### Mean nearest-neighbour distance and band gap of crystals with the cubic perovskite structure

Calculations with TPSS in VASP provided the mean nearest-neighbour distance and band gap of the 16 crystals with the cubic perovskite structure in the table. The column of mean atomic masses follows from the formulas and requires no calculation of the crystals.

```
crystal  mean nearest-neighbour distance (Å)  band gap (eV)  mean atomic mass (u)
CaTiO3                                  2.10           1.96                  27.2
MgZrO3                                  2.22           0.77                  32.7
CaZrO3                                  2.24           3.44                  35.9
SrTiO3                                  2.13           1.89                  36.7
YTiO3                                   2.10           0.00                  37.0
KCdF3                                   2.41           3.34                  41.7
LaAlO3                                  2.05           3.47                  42.8
SrZrO3                                  2.25           3.43                  45.4
SrNbO3                                  2.21           0.00                  45.7
BaZrO3                                  2.28           3.29                  55.3
KHgF3                                   2.48           0.70                  59.3
SrHfO3                                  2.23           3.84                  62.8
TiPbSe3                                 2.70           0.00                  98.4
RbHgBr3                                 3.05           0.00                 105.2
CsPbBr3                                 3.26           1.93                 116.0
CsPbI3                                  3.47           1.60                 144.2
```

The largest mean nearest-neighbour distance in the table is found for CsPbI3, with 3.47 Å. The smallest mean nearest-neighbour distance is that of LaAlO3, with 2.05 Å. With some exceptions, the crystals with a higher mean atomic mass are also those with a larger mean nearest-neighbour distance.

Although the mean atomic mass of LaAlO3 (42.8 u) is higher than that of MgZrO3 (32.7 u), the mean nearest-neighbour distance of LaAlO3 (2.05 Å) is smaller than that of MgZrO3 (2.22 Å). Descending the group in the series SrTiO3 2.13 Å, SrZrO3 2.25 Å, SrHfO3 2.23 Å does not change the mean nearest-neighbour distance in a consistent direction.